Work function and density of states near the Fermi level for films that contain palladium

This table lists work function and density of states near the Fermi level for 6 films that contain palladium. All values were calculated with LDA in VASP 6.6.1. The input structures had been relaxed with PBEsol.

```
crystal,crystal structure,film,work function (eV),DOS within 0.2 eV of the Fermi level (states/eV per atom)
LiPd2Ge(110),Heusler,4.2 Å,4.28,0.424
PdSi(001),Pnma,12.2 Å,4.78,0.406
PdPtGe2(010),P2_1/m,5.5 Å,4.85,0.465
Pd4Se(001),P-42_1c,5.6 Å,5.19,0.826
PdSe(10-10),NiAs type,13.3 Å,5.46,0.537
NiPd3(001),C2/c,8.8 Å,5.55,1.808
```

Where the work function is larger, the density of states near the Fermi level is usually higher too. PdSi(001) and LiPd2Ge(110) are one exception to this. The work function of PdSi(001) is larger (4.78 eV against 4.28 eV). Its density of states near the Fermi level is lower (0.406 states/eV per atom against 0.424 states/eV per atom). The work function ranges from 4.28 eV for LiPd2Ge(110) to 5.55 eV for NiPd3(001).